**Notes on minimum optical phonon frequency, density and Poisson's ratio in crystals of two elements**

The table lists minimum optical phonon frequency, density and Poisson's ratio for 13 crystals of two elements, all calculated with PET-MAD-S 1.6 in UPET 0.3.1.

<table>
<tr><th>crystal</th><th>structure</th><th>min. optical phonon at Γ (cm⁻¹)</th><th>density (g/cm³)</th><th>Poisson's ratio</th></tr>
<tr><td>HfB2</td><td>P6/mmm</td><td>424.95</td><td>11.331</td><td>0.0980</td></tr>
<tr><td>NbS</td><td>NiAs type</td><td>140.53</td><td>6.623</td><td>0.2694</td></tr>
<tr><td>SrLa</td><td>R-3m</td><td>50.74</td><td>4.428</td><td>0.2794</td></tr>
<tr><td>TaMo2</td><td>P-3m1</td><td>131.62</td><td>12.571</td><td>0.2972</td></tr>
<tr><td>NbMo2</td><td>I4/mmm</td><td>161.35</td><td>9.573</td><td>0.2983</td></tr>
<tr><td>Th2Sn</td><td>I4/mcm</td><td>38.16</td><td>10.590</td><td>0.3214</td></tr>
<tr><td>PbF2</td><td>fluorite</td><td>111.15</td><td>7.816</td><td>0.3476</td></tr>
<tr><td>Al3Cd</td><td>P-6m2</td><td>53.86</td><td>4.569</td><td>0.3761</td></tr>
<tr><td>ScTi5</td><td>P-62m</td><td>125.57</td><td>4.240</td><td>0.3793</td></tr>
<tr><td>Al2Pb</td><td>Immm</td><td>45.07</td><td>6.650</td><td>0.3882</td></tr>
<tr><td>Al2Sn</td><td>Immm</td><td>75.00</td><td>4.842</td><td>0.4117</td></tr>
<tr><td>Au3Pb</td><td>Pmmn</td><td>16.89</td><td>15.369</td><td>0.4136</td></tr>
<tr><td>GaMo2</td><td>P6_3/mmc</td><td>-94.67</td><td>9.536</td><td>0.4264</td></tr>
</table>

There is a general tendency here for a higher minimum optical phonon frequency to go with a lower Poisson's ratio. The trend fails for ScTi5 and SrLa. Although the minimum optical phonon frequency of ScTi5 is higher (125.57 cm⁻¹, against 50.74 cm⁻¹), its Poisson's ratio is higher, at 0.3793 against 0.2794.

Taking only the 3 crystals that contain aluminium gives a mean Poisson's ratio of 0.3920. All other entries give 0.3131. GaMo2 has the highest Poisson's ratio, at 0.4264. HfB2 has the lowest, at 0.0980. Negative values in the phonon table stand for imaginary frequencies. These show that the structure is not stable in this form.